### Table of minimum direct gap, longitudinal speed of sound and bulk modulus for crystals that contain scandium

We consider 12 crystals that contain scandium. For each of them, minimum direct gap, longitudinal speed of sound and bulk modulus were calculated with PBEsol, using VASP.

```
crystal	structure	minimum direct gap (eV)	longitudinal speed of sound (km/s)	bulk modulus (GPa)
LaScInN3	I4mm	0.290	5.833	137.9
MgSc4ZnSe8	F-43m	0.422	4.583	64.9
Sc2AlN3	Cmc2_1	0.707	8.543	170.0
Sc3GaH12	R-3m	1.161	4.982	24.8
ScAl2InSe6	R3	1.328	4.718	73.0
ScAlP2	P3m1	1.719	6.194	73.2
NaScSe2	R-3m	1.882	4.548	46.7
ScAlGa2N4	P-4m2	2.510	7.601	177.3
BaSc2TiO6	Imm2	2.953	6.683	136.9
LuY2ScO6	P-6m2	3.216	6.465	156.0
Li2ScInO4	I-4m2	3.328	6.397	109.1
Sc2O3	R-3c	4.265	8.685	186.3
```

The longitudinal speed of sound ranges from 4.548 km/s for NaScSe2 to 8.685 km/s for Sc2O3. So Sc2O3 has the highest value, and NaScSe2 has the lowest. Next we compare the longitudinal speed of sound with the bulk modulus. Crystals with a higher longitudinal speed of sound mostly have a higher bulk modulus as well. An example against the trend is Sc3GaH12 compared with MgSc4ZnSe8. With 4.982 km/s against 4.583 km/s, Sc3GaH12 has the higher longitudinal speed of sound. Its bulk modulus, however, is lower: 24.8 GPa against 64.9 GPa.